Maximum gap near the Fermi level and substitution energy for a set of lead-doped crystals: calculated values

The table below lists the maximum gap near the Fermi level and substitution energy of 11 lead-doped crystals, calculated with PBEsol in VASP.

```
crystal     crystal structure                                                              defect  max. gap near the Fermi level (eV)  substitution energy (eV)
ScAlO3                    R32                                          Pb-doped, cell of 40 atoms                               2.104                       6.6
InAgS2                   Fdd2   Pb-doped, −1% biaxial strain in the (110) plane, cell of 32 atoms                               0.553                       0.9
LaCrO3                   R-3c                                          Pb-doped, cell of 40 atoms                               1.249                       6.0
AlFeBi2O6                  R3                                          Pb-doped, cell of 40 atoms                               0.374                       0.8
SiGe                    P-3m1                                          Pb-doped, cell of 32 atoms                               0.261                       1.3
Li3N                   P6/mmm                                          Pb-doped, cell of 32 atoms                               0.646                       2.1
Li2NbBiO6                  R3                                          Pb-doped, cell of 70 atoms                               0.614                       1.1
TlPF6                    R-3m  Pb-doped, −1% biaxial strain in the (0001) plane, cell of 32 atoms                               4.657                       2.2
Sc2GaInN4              P2_1/m                                          Pb-doped, cell of 32 atoms                               0.820                       3.5
Sc3Ga2InN6                 Cm                                          Pb-doped, cell of 48 atoms                               0.995                       2.7
Bi4Sb2Te9                   –                                   Pb-doped, sheet, cell of 30 atoms                               0.720                       0.1
```

- No crystal in the table exceeds the maximum gap near the Fermi level of Pb-doped TlPF6, which is 4.657 eV, and none falls below that of Pb-doped SiGe, which is 0.261 eV.
- There is a general tendency for the maximum gap near the Fermi level to be larger in crystals with a higher substitution energy.
- One departure from the trend concerns Pb-doped SiGe and Pb-doped Bi4Sb2Te9. With a substitution energy of 1.3 eV, Pb-doped SiGe lies above Pb-doped Bi4Sb2Te9 at 0.1 eV, but its maximum gap near the Fermi level, 0.261 eV, is smaller than that of Pb-doped Bi4Sb2Te9, 0.720 eV.

The defects are neutral, and each energy is referenced to the pure elements as the source or sink of the exchanged atoms.